This table collects calculated density of states near the Fermi level, bulk modulus and maximum zone-centre phonon frequency without LO shift for 14 crystals that contain hafnium. The calculations were carried out in CP2K 2026.2 with PBE.

| crystal | DOS within 0.2 eV of the Fermi level (states/eV per atom) | bulk modulus (GPa) | max. phonon at Γ, no LO shift (cm⁻¹) |
|---|---|---|---|
| HfRu (CsCl type) | 0.2 | 193.81 | 160.9 |
| SrHf7 (Pmm2) | 0.9 | 80.85 | 175.6 |
| Hf2GeSn (R3m) | 0.5 | 88.20 | 202.1 |
| HfNiGe2 (Pmc2_1) | 0.6 | 108.85 | 239.3 |
| Hf2AlGa (Cmmm) | 0.7 | 109.84 | 293.8 |
| HfTiCo4Ge4 (Cmmm) | 0.7 | 157.75 | 347.9 |
| HfAl2 (cubic Laves) | 0.3 | 116.61 | 482.2 |
| HfN (rock salt) | 0.3 | 270.41 | 487.6 |
| ZrHf3N4 (Pm-3m) | 0.3 | 268.12 | 527.8 |
| HfTiN2 (P4/mmm) | 0.4 | 266.40 | 539.6 |
| HfTaC2 (P4/mmm) | 0.3 | 290.26 | 629.1 |
| ZrHfN2 (P-6m2) | 0.3 | 253.35 | 631.7 |
| HfNbO4 (Cmmm) | 0.5 | 221.80 | 755.0 |
| HfB2 (P6/mmm) | 0.1 | 250.62 | 804.4 |

The bulk modulus is highest for HfTaC2, at 290.26 GPa, and lowest for SrHf7, at 80.85 GPa. On the whole, crystals with a higher maximum zone-centre phonon frequency without LO shift also have a higher bulk modulus, although the pattern is not perfect. HfNbO4 goes against this. Its maximum zone-centre phonon frequency without LO shift is higher than that of HfN (755.0 cm⁻¹ against 487.6 cm⁻¹), yet its bulk modulus is lower (221.80 GPa against 270.41 GPa). The 4 crystals that contain nitrogen have a mean bulk modulus of 264.57 GPa, whereas the others have a mean of 161.86 GPa. HfAl2 (maximum zone-centre phonon frequency without LO shift 482.2 cm⁻¹) and HfN (maximum zone-centre phonon frequency without LO shift 487.6 cm⁻¹) are nearly identical in maximum zone-centre phonon frequency without LO shift but not in bulk modulus, which is 116.61 GPa and 270.41 GPa respectively.